Calculated volume per atom and elastic constant C11 for crystals with the cubic perovskite structure that contain fluorine

Here are calculated volume per atom and elastic constant C11 for 9 crystals with the cubic perovskite structure that contain fluorine. The calculations were done with SevenNet-l3i5 in SevenNet.

```
crystal  volume per atom (Å³)  C11 (GPa)
LiMgF3                  11.94      137.9
NaMgF3                  12.35      135.3
MgAgF3                  12.67      134.7
KMgF3                   13.31      123.5
CsCaF3                  19.23       90.2
CsHgF3                  20.32       75.5
KSnF3                   20.87       84.6
RbSnF3                  21.29       86.2
KPbF3                   22.71       91.8
```

I see a general tendency for a higher elastic constant C11 to go with a smaller volume per atom. One case against the trend: for KPbF3 the elastic constant C11 is 91.8 GPa and the volume per atom is 22.71 Å³, for CsHgF3 the elastic constant C11 is 75.5 GPa and the volume per atom is 20.32 Å³. The higher elastic constant C11 here comes with the larger volume per atom.